# Band gap, surface energy and electron affinity of films that contain oxygen

For 11 films that contain oxygen, band gap, surface energy and electron affinity were calculated with PW91 in SIESTA, and the table gives the results.

| crystal | crystal structure | film | band gap (eV) | surface energy (J/m²) | electron affinity (eV) |
|---|---|---|---|---|---|
| MgO(001) | rock salt | 6.3 Å | 3.7 | 1.016 | 1.467 |
| BaO2(001) | I4/mmm | 6.9 Å | 2.6 | 0.266 | 1.571 |
| Al2O3(100) | C2/m | 5.8 Å | 4.2 | 0.818 | 3.017 |
| Mg2ZnO3(001) | Immm | 4.5 Å | 0.4 | 2.385 | 3.206 |
| MgZnO2(11-20) | R-3m | 7.5 Å | 0.9 | 2.017 | 3.503 |
| TaInO4(010) | P2/c | 11.6 Å | 2.8 | 0.757 | 4.179 |
| ZrSiO4(110) | F-43m | 11.7 Å | 1.2 | 1.410 | 4.242 |
| ZnO(10-10) | wurtzite | 8.4 Å | 1.2 | 1.060 | 4.723 |
| GeO2(0001) | P3_121 | 9.6 Å | 3.2 | 0.694 | 4.986 |
| Au2O3(010) | Fdd2 | 9.7 Å | 0.2 | 1.235 | 6.321 |
| SnO2(100) | rutile | 9.6 Å | 1.1 | 1.094 | 6.729 |

Mg2ZnO3(001) has the highest surface energy in the table, 2.385 J/m². The lowest belongs to BaO2(001), with 0.266 J/m². As a rule, though not in every case, the crystals with a larger band gap have a lower surface energy.

An exception is MgO(001). Its band gap, 3.7 eV, is larger than that of BaO2(001), 2.6 eV, but its surface energy, 1.016 J/m², is higher than the 0.266 J/m² of BaO2(001). Mean surface energy: 1.821 J/m² for the 3 crystals that contain zinc, 0.911 J/m² for the others.